In the table below are the volume per atom and minimum direct gap of 14 crystals of space group Pmmm. These values were not taken from elsewhere but calculated by us with r2SCAN in VASP 6.6.1. Unlike the other columns, the mean atomic mass was not calculated but taken from the formula of each crystal.

\begin{tabular}{lrrr}
\hline
crystal & mean atomic mass (u) & volume per atom (Å³) & minimum direct gap (eV) \\
\hline
K3NaH4 & 18.04 & 20.4 & 3.47 \\
BaSrZrTiO6 & 46.00 & 13.5 & 2.84 \\
CsPbI2Br & 134.76 & 46.0 & 2.71 \\
Sr4ZrTi3O12 & 38.86 & 12.6 & 2.57 \\
HfTiO4 & 48.39 & 11.5 & 2.28 \\
Hf3GeO8 & 61.34 & 11.7 & 2.24 \\
HfSiGe2O8 & 39.99 & 9.8 & 2.23 \\
Cs3NaH4 & 53.22 & 28.1 & 2.04 \\
CsGeI2Br & 107.85 & 39.4 & 2.02 \\
HfTiSi2O8 & 34.21 & 9.7 & 1.96 \\
Mg2Zn3CdO6 & 37.76 & 10.3 & 1.94 \\
CsSnI2Br & 117.06 & 44.3 & 1.90 \\
TiSi3O8 & 21.68 & 8.5 & 1.49 \\
Pb4TeSeS2 & 137.44 & 29.6 & 0.44 \\
\hline
\end{tabular}

Among these crystals, K3NaH4 has the largest minimum direct gap, at 3.47 eV, while Pb4TeSeS2 has the smallest, at 0.44 eV. We see no clear relation between the minimum direct gap and the mean atomic mass in this table. For the series CsGeI2Br 2.02 eV, CsSnI2Br 1.90 eV, CsPbI2Br 2.71 eV, in which one element is exchanged for heavier members of its group, the minimum direct gap changes direction along the way.